Computed lattice parameter c and lattice parameter b for crystals of space group Pmc2_1 that contain boron

The table lists the lattice parameter c and lattice parameter b of 11 crystals of space group Pmc2_1 that contain boron, which we calculate with PBE+U in VASP. We take the mean atomic mass from the formula, so it does not depend on the calculations.

```
crystal    mean atomic mass (u)  c (Å)  b (Å)
Mg3VB2O8                   19.5  9.362   9.45
Mg3MnB2O8                  19.8  9.350   9.46
ScMnBO4                    25.0  9.710   9.68
ScNiBO4                    25.5  9.414   9.56
ScCoBO4                    25.5  9.486   9.58
TiMn3B2O8                  25.9  9.758   9.64
MnNi3B2O8                  27.2  9.255   9.43
VZn3B2O8                   28.3  9.408   9.53
HfMn3B2O8                  35.2  9.888   9.44
HoMnBO4                    42.1  9.961   9.80
CaGdPt2B2                 101.5  6.549   7.27
```

- With 9.80 Å, HoMnBO4 tops the table in lattice parameter b, and CaGdPt2B2 comes last with 7.27 Å.
- The lattice parameter c mostly increases along with the lattice parameter b: a larger lattice parameter b usually comes with a larger lattice parameter c.
- Compared with HfMn3B2O8, ScNiBO4 has a larger lattice parameter b (9.56 Å against 9.44 Å) but a smaller lattice parameter c (9.414 Å against 9.888 Å), contrary to the trend.

The results do not reveal which of these crystals can be produced. Several of them remain purely theoretical.